This table gives the surface energy and electron affinity of 9 films that contain selenium. The values come from WC calculations run in SIESTA.

```json
[
  {"crystal": "Mg2Zn2SeS3(11-20)", "crystal structure": "P3m1", "film": "9.8 Å", "surface energy (J/m²)": 0.57, "electron affinity (eV)": 3.258},
  {"crystal": "GaCuSe2(110)", "crystal structure": "I-42d", "film": "7.9 Å", "surface energy (J/m²)": 0.46, "electron affinity (eV)": 3.947},
  {"crystal": "TlCuSe2(110)", "crystal structure": "I-42d", "film": "4.1 Å", "surface energy (J/m²)": 0.33, "electron affinity (eV)": 4.718},
  {"crystal": "SnPbSeS(11-20)", "crystal structure": "R3m", "film": "6.3 Å", "surface energy (J/m²)": 0.55, "electron affinity (eV)": 3.935},
  {"crystal": "Sn2Sb2Se5(010)", "crystal structure": "Cm", "film": "11.8 Å", "surface energy (J/m²)": 0.25, "electron affinity (eV)": 3.981},
  {"crystal": "ZnCdTeSe(11-20)", "crystal structure": "R3m", "film": "6.6 Å", "surface energy (J/m²)": 0.41, "electron affinity (eV)": 3.677},
  {"crystal": "Ga2Se3(10-11)", "crystal structure": "R-3c", "film": "8.0 Å", "surface energy (J/m²)": -0.01, "electron affinity (eV)": 5.046},
  {"crystal": "CdSe(10-10)", "crystal structure": "wurtzite", "film": "11.2 Å", "surface energy (J/m²)": 0.34, "electron affinity (eV)": 4.449},
  {"crystal": "ZnCu2GeSe2S2(010)", "crystal structure": "Pmn2_1", "film": "13.2 Å", "surface energy (J/m²)": 0.25, "electron affinity (eV)": 4.442}
]
```

Ga2Se3(10-11) has the largest electron affinity, with 5.046 eV. Mg2Zn2SeS3(11-20) has the smallest, with 3.258 eV. As a rule, a higher surface energy comes with a smaller electron affinity. The trend is clear but not strict. CdSe(10-10) and Sn2Sb2Se5(010) go against this tendency. CdSe(10-10) has the higher surface energy of the two (0.34 J/m² against 0.25 J/m²). Yet its electron affinity is larger (4.449 eV against 3.981 eV). The 3 crystals that contain zinc have a mean electron affinity of 3.792 eV. The other crystals have a mean of 4.346 eV.